**Table of product of resistivity and mean free path, minimum optical phonon frequency and mean nearest-neighbour distance: crystals that contain copper**

For this sheet I ran r2SCAN calculations in the unnamed code on 8 crystals that contain copper. The table gives the resulting product of resistivity and mean free path, minimum optical phonon frequency and mean nearest-neighbour distance.

| crystal | structure | resistivity × mean free path (×10⁻¹⁶ Ω m²) | min. optical phonon at Γ (cm⁻¹) | mean nearest-neighbour distance (Å) |
|---|---|---|---|---|
| AlCuAu | half-Heusler | 7.28 | 154.95 | 2.526 |
| AlCuIrRu | P4mm | 10.04 | 148.58 | 2.528 |
| TiCu3 | Cu3Au type | 6.96 | 140.67 | 2.645 |
| CuPdSnSb | P3m1 | 10.61 | 103.12 | 2.681 |
| AlCuIr | P3m1 | 10.72 | 94.14 | 2.543 |
| CuRh | P-3m1 | 6.73 | 79.54 | 2.579 |
| InCuAu2 | I4/mmm | 8.51 | 64.86 | 2.842 |
| Cu2AgRu | P3m1 | 7.36 | 60.41 | 2.579 |

No clear tendency links the mean nearest-neighbour distance to the product of resistivity and mean free path among these crystals. The product of resistivity and mean free path ranges from 6.73 ×10⁻¹⁶ Ω m² for CuRh up to 10.72 ×10⁻¹⁶ Ω m² for AlCuIr.